Here you will find 8 single layers with their mean nearest-neighbour distance and band gap, each value calculated using PBEsol as implemented in GPAW 26.7.0.

```
crystal     mean nearest-neighbour distance (Å)  band gap (eV)
Zr2HfWSe8                                  2.60           0.00
ZrTi3Se8                                   2.56           0.00
Zn2FeO6                                    1.88           0.00
Nb3Se4S2                                   2.51           0.00
WPBr                                       2.50           0.41
ZrHfSnSe5S                                 2.61           0.48
WMoTe2SeS                                  2.52           1.36
Sr2SbPSe6                                  2.51           1.71
```

In this table the mean nearest-neighbour distance and the band gap show no clear relation to each other.